Poisson's ratio, bulk modulus and density of crystals that contain nitrogen

This file holds Poisson's ratio, bulk modulus and density for 12 crystals that contain nitrogen. The values come from PET-OMat-S calculations run in UPET 0.3.1.

| crystal | structure | Poisson's ratio | bulk modulus (GPa) | density (g/cm³) |
|---|---|---|---|---|
| Y4PN3 | Pm-3m | 0.21 | 121.74 | 5.241 |
| YSc2InN4 | P2/m | 0.24 | 172.96 | 5.712 |
| Sc4AlInN6 | C2/m | 0.24 | 192.24 | 4.970 |
| Zr3HfCN3 | R3m | 0.25 | 232.06 | 8.562 |
| Al3Ga2As3N2 | Cm | 0.25 | 85.87 | 4.405 |
| Hf7CN6 | R-3m | 0.26 | 250.66 | 13.536 |
| Zr5HfN6 | Pmmm | 0.27 | 239.48 | 8.250 |
| Hf2NbMoN4 | P3m1 | 0.27 | 266.07 | 10.978 |
| Zn6WTeN8 | Pm | 0.29 | 133.40 | 6.612 |
| AlCuBrN | R3m | 0.32 | 43.73 | 4.452 |
| AlGaSbN | Pmc2_1 | 0.34 | 76.58 | 5.177 |
| InTlSbN | P3m1 | 0.43 | 40.21 | 7.760 |

As a rule of thumb, a higher density comes with a higher bulk modulus in this table. Some crystals do not follow it. InTlSbN is an exception. Its density is higher than that of Sc4AlInN6 (7.760 g/cm³ against 4.970 g/cm³). Yet its bulk modulus is lower: 40.21 GPa against 192.24 GPa. Among these crystals, the bulk modulus of Hf2NbMoN4 is highest, at 266.07 GPa. The bulk modulus of InTlSbN is lowest, at 40.21 GPa.